Using CP2K 2026.2, we computed the gap between filled and empty levels, defect formation energy, outward shift of the neighbours and maximum shift of a host atom of 10 point defects in crystals that contain silicon at the LDA level. The results are listed in the table.

```
crystal  crystal structure                                                               defect  gap between filled and empty levels (eV)  defect formation energy (eV)  mean outward shift of neighbours (Å)  max. shift of a host atom (Å)
Si5Ge3                P3m1                           Si vacancy (site 5 of 5), cell of 31 atoms                                     0.000                         2.555                                −0.574                            2.0
Si2Ge                 C2/m  Ge vacancy, −3% biaxial strain in the (001) plane, cell of 35 atoms                                     0.000                         3.112                                −0.338                            0.5
SiGe                    Cm                           Si vacancy (site 6 of 6), cell of 35 atoms                                     0.000                         3.431                                −0.183                            0.3
Si7Ge                  R3m                                         Ge vacancy, cell of 31 atoms                                     0.000                         3.312                                −0.177                            0.3
Si3Ge               Pmn2_1                 Si vacancy (next to 1 Ge and 3 Si), cell of 31 atoms                                     0.000                         3.607                                −0.157                            0.2
Si2C3                I-4m2                            C vacancy (site 4 of 4), cell of 49 atoms                                     0.784                         3.385                                −0.083                            0.2
Si4SnC5               P3m1                    Sn-on-Si antisite (site 4 of 4), cell of 30 atoms                                     0.789                         2.324                                 0.183                            0.2
SiGe4Sn                 Cm                    Sn-on-Ge antisite (site 8 of 8), cell of 36 atoms                                     0.247                         0.168                                 0.120                            0.1
SiGe3               P6_3mc          Si-on-Ge antisite (next to 1 Ge and 3 Si), cell of 32 atoms                                     0.291                        −0.100                                −0.027                            0.0
Si2GeSn               Pmm2                                  Si-on-Ge antisite, cell of 32 atoms                                     0.191                         0.080                                −0.031                            0.0
```

In general, the outward shift of the neighbours increases with the gap between filled and empty levels, so that a larger gap between filled and empty levels mostly goes along with a larger outward shift of the neighbours. For the C vacancy in Si2C3 and the Sn-on-Ge antisite in SiGe4Sn the trend is reversed: the C vacancy in Si2C3 has the larger gap between filled and empty levels of the two (0.784 eV against 0.247 eV), while its outward shift of the neighbours is smaller (−0.083 Å against 0.120 Å).